Crystals with the zinc-blende structure that contain nitrogen: Debye temperature and mean nearest-neighbour distance

This report covers 6 crystals with the zinc-blende structure that contain nitrogen. Their Debye temperature and mean nearest-neighbour distance were obtained from SevenNet-0 calculations carried out with SevenNet.

```
crystal  elastic Debye temperature (K)  mean nearest-neighbour distance (Å)
HfN                             238.85                                2.126
GaN                             554.47                                1.968
BN                             1508.61                                1.567
AlN                             833.21                                1.905
InN                             358.70                                2.190
ScN                             528.74                                2.121
```

There is a tendency in the table: a larger mean nearest-neighbour distance mostly comes with a lower Debye temperature. An example that breaks the trend is InN, which has a larger mean nearest-neighbour distance than HfN (2.190 Å and 2.126 Å) but a Debye temperature that is higher (358.70 K and 238.85 K). The mean nearest-neighbour distance rises step by step in the series BN 1.567 Å, AlN 1.905 Å, GaN 1.968 Å, InN 2.190 Å, where only one element changes, each time to the one below it in the same group. In the mean nearest-neighbour distance column the two ends are InN and BN: InN has the largest mean nearest-neighbour distance with 2.190 Å, and BN the smallest mean nearest-neighbour distance with 1.567 Å.